**Table of density of states near the Fermi level, Fermi velocity, density and bulk modulus for crystals with the fcc structure**

I ran LAK calculations in VASP for 7 crystals with the fcc structure, and the table gives their density of states near the Fermi level, Fermi velocity, density and bulk modulus.

```
crystal  DOS within 0.2 eV of the Fermi level (states/eV per atom)  mean Fermi velocity (×10⁵ m/s)  density (g/cm³)  bulk modulus (GPa)
Rh                                                             1.4                             5.9             11.8               222.3
Ni                                                             1.2                             3.6              8.7               203.3
Au                                                             0.3                            14.4             17.0               100.6
Al                                                             0.3                            15.6              2.8                96.3
Co                                                             0.6                             5.4              8.5               184.0
Ti                                                             1.5                             3.3              4.4               108.0
Pt                                                             1.9                             4.1             20.2               209.7
```

The bulk modulus is highest for Rh (222.3 GPa) and lowest for Al (96.3 GPa). Crystals with a higher bulk modulus mostly have a higher density of states near the Fermi level as well. Ni does not follow this: its bulk modulus is higher than that of Ti (203.3 GPa against 108.0 GPa), yet its density of states near the Fermi level is lower (1.2 states/eV per atom against 1.5 states/eV per atom).